Each row of the table below is one of 11 crystals of space group P-4m2. The columns give the density, elastic constant C44 and transverse speed of sound, which we calculated with GFN1-xTB in tblite 0.8.0.

```
crystal	density (g/cm³)	C44 (GPa)	transverse speed of sound (km/s)
HfTi3S8	4.5	14	2.5
Ga3InAs4	5.3	27	2.1
GaInAsP	4.9	32	2.3
AlIn3P4	4.1	35	2.5
AlInP2	3.6	37	2.9
GaAlAs2	4.5	37	2.5
AlGaIn2P4	3.9	39	2.8
SiGe3	4.3	43	2.9
Be4Te3Se	5.1	76	3.4
B2PN	3.1	220	7.8
SiGeC6	4.3	251	7.0
```

Of all the crystals, SiGeC6 had the highest elastic constant C44 (251 GPa), while HfTi3S8 had the lowest (14 GPa). The elastic constant C44 and the transverse speed of sound tended to move together. Crystals whose elastic constant C44 was higher mostly had a transverse speed of sound that was higher.

The trend did not hold for every pair. GaInAsP had the higher elastic constant C44 (32 GPa against 14 GPa), yet its transverse speed of sound (2.3 km/s) was lower than that of HfTi3S8 (2.5 km/s). The 5 crystals that contain indium had a mean elastic constant C44 of 34 GPa. For the other crystals the mean was 107 GPa.